The following table contains the calculated surface energy, work function and density of states near the Fermi level for 7 films that contain carbon. All values were obtained with PBEsol in the unnamed plane-wave code.

| crystal | crystal structure | film | surface energy (J/m²) | work function (eV) | DOS within 0.2 eV of the Fermi level (states/eV per atom) |
|---|---|---|---|---|---|
| TiTaNb2C4(110) | P4mm | 4.4 Å | 2.0 | 3.506 | 0.4 |
| LuC2(100) | I4/mmm | 3.5 Å | 1.2 | 3.864 | 0.3 |
| Si3C(11-20) | R3m | 9.9 Å | 1.0 | 4.744 | 0.3 |
| Zr2CN(10-10) | R-3m | 4.7 Å | 3.4 | 4.127 | 0.6 |
| Hf2V2CN3(010) | C2/m | 7.7 Å | 2.8 | 3.721 | 0.7 |
| Zr2AlC(11-20) | P6_3/mmc | 4.9 Å | 2.2 | 3.529 | 0.8 |
| NbC(110) | zinc blende | 6.8 Å | 2.2 | 3.982 | 0.3 |

When the crystals were compared pairwise, the one with the higher density of states near the Fermi level usually also had the higher surface energy. Compared with Zr2CN(10-10), Zr2AlC(11-20) had a higher density of states near the Fermi level (0.8 states/eV per atom against 0.6 states/eV per atom) but a lower surface energy (2.2 J/m² against 3.4 J/m²), contrary to the trend.